## Density of states near the Fermi level, density and mean nearest-neighbour distance for crystals that contain tungsten

For 9 crystals that contain tungsten, the density of states near the Fermi level, density and mean nearest-neighbour distance were calculated with PBEsol in VASP. The values are given below.

```
crystal,DOS within 0.2 eV of the Fermi level (states/eV per atom),density (g/cm³),mean nearest-neighbour distance (Å)
Re7W (Pmmm),0.8,20.90,2.730
Ta2W (Fmmm),0.9,17.87,2.753
Ta2NbWC4 (P-6m2),0.6,12.89,2.221
TiRh2W (P4/mmm),0.9,12.58,2.709
HfV2WN2 (P4mm),0.5,11.85,2.089
MnWMoB2 (Cmmm),0.5,11.40,2.128
TaNb3WC5 (R3m),0.4,10.79,2.203
ZrTi2WGe4 (I-4m2),0.6,7.89,2.558
CuW2O6 (Fm-3m),0.2,7.77,2.005
```

A higher density of states near the Fermi level tends to go with a larger mean nearest-neighbour distance, though not in every case. HfV2WN2 and TaNb3WC5 run against this. HfV2WN2 has the higher density of states near the Fermi level (0.5 states/eV per atom against 0.4 states/eV per atom), but its mean nearest-neighbour distance, 2.089 Å, is smaller than the 2.203 Å of TaNb3WC5.